Calculated elastic constant C11 and bulk modulus of crystals of space group P4/mmm

For 19 crystals of space group P4/mmm, SevenNet calculations at the SevenNet-l3i5 level give the elastic constant C11 and bulk modulus shown below. The mean atomic mass is derived from the formula alone.

```
crystal     mean atomic mass (u)  C11 (GPa)  bulk modulus (GPa)
Rb2Sn2O5                      54      145.9               74.80
Ho2ZnPd                      125      111.1               79.35
SnPbSO2                       78      215.4               96.04
Sr2FeBiO6                     54      257.0              123.04
Ba2MnSnO6                     54      246.0              127.94
Sr2ZrSnO6                     48      262.3              150.29
SrFeCO2                       37      167.8              151.44
Ba2TiCrO6                     47      241.2              151.75
Ba2TiTaO6                     60      297.7              152.85
RbLaZr2O6                     50      281.2              153.31
Co7Ru                         64      207.9              159.81
ZrHfGe2O6                     51      237.6              160.77
ZrTiGe2O6                     38      258.6              168.31
Mg2ZrTiO6                     28      260.7              169.42
LiLaTi2O6                     34      306.9              178.11
MnCu3N                        52      281.5              184.59
Al4Fe2CoRh                    48      295.2              209.23
TiVCN                         31      460.4              296.38
FeCo2Ni                       58      668.0              461.88
```

The bulk modulus is mostly higher where the elastic constant C11 is higher. Sr2ZrSnO6 and ZrHfGe2O6 break the pattern. The elastic constant C11 of Sr2ZrSnO6 is higher (262.3 GPa against 237.6 GPa), but its bulk modulus is lower (150.29 GPa against 160.77 GPa).